These are my PBEsol results from Quantum ESPRESSO 7.5 for 13 crystals that contain chlorine, listing the Young's modulus, Debye temperature and mean nearest-neighbour distance of each.

```json
[
  {"crystal": "Li4H3Cl (Pm-3m)", "Young's modulus (GPa)": 70, "elastic Debye temperature (K)": 726.7, "mean nearest-neighbour distance (Å)": 2.2389},
  {"crystal": "Na2InH4ClO4 (P4/nmm)", "Young's modulus (GPa)": 33, "elastic Debye temperature (K)": 300.4, "mean nearest-neighbour distance (Å)": 1.4143},
  {"crystal": "K2HCl (P4/mmm)", "Young's modulus (GPa)": 26, "elastic Debye temperature (K)": 269.2, "mean nearest-neighbour distance (Å)": 3.0153},
  {"crystal": "Na4ICl3 (Pm-3m)", "Young's modulus (GPa)": 31, "elastic Debye temperature (K)": 243.4, "mean nearest-neighbour distance (Å)": 2.9361},
  {"crystal": "SrCl2 (fluorite)", "Young's modulus (GPa)": 40, "elastic Debye temperature (K)": 239.9, "mean nearest-neighbour distance (Å)": 2.9905},
  {"crystal": "Cs2NaScCl6 (Fm-3m)", "Young's modulus (GPa)": 32, "elastic Debye temperature (K)": 215.5, "mean nearest-neighbour distance (Å)": 2.7394},
  {"crystal": "KSr2AsCl2 (P-6m2)", "Young's modulus (GPa)": 34, "elastic Debye temperature (K)": 214.1, "mean nearest-neighbour distance (Å)": 3.0955},
  {"crystal": "CsK3Cl4 (Pm-3m)", "Young's modulus (GPa)": 22, "elastic Debye temperature (K)": 194.0, "mean nearest-neighbour distance (Å)": 3.2268},
  {"crystal": "Cu4I3Cl (P-43m)", "Young's modulus (GPa)": 42, "elastic Debye temperature (K)": 189.3, "mean nearest-neighbour distance (Å)": 2.4264},
  {"crystal": "Rb4HCl3 (P4/mmm)", "Young's modulus (GPa)": 22, "elastic Debye temperature (K)": 179.2, "mean nearest-neighbour distance (Å)": 3.1571},
  {"crystal": "K2ICl (P4/mmm)", "Young's modulus (GPa)": 19, "elastic Debye temperature (K)": 166.1, "mean nearest-neighbour distance (Å)": 3.3384},
  {"crystal": "Cs3KCl4 (Pm-3m)", "Young's modulus (GPa)": 18, "elastic Debye temperature (K)": 148.7, "mean nearest-neighbour distance (Å)": 3.3853},
  {"crystal": "Ag2BrCl (P4/mmm)", "Young's modulus (GPa)": 27, "elastic Debye temperature (K)": 147.6, "mean nearest-neighbour distance (Å)": 2.7748}
]
```

Crystals with a higher Young's modulus mostly have a smaller mean nearest-neighbour distance, though not in every case. One case that doesn't fit is KSr2AsCl2 compared with Ag2BrCl. The Young's modulus of KSr2AsCl2 is 34 GPa and that of Ag2BrCl is 27 GPa, but the mean nearest-neighbour distance of KSr2AsCl2 (3.0955 Å) is larger than the 2.7748 Å of Ag2BrCl. Cs3KCl4 has the largest mean nearest-neighbour distance in the table at 3.3853 Å, and Na2InH4ClO4 has the smallest mean nearest-neighbour distance at 1.4143 Å.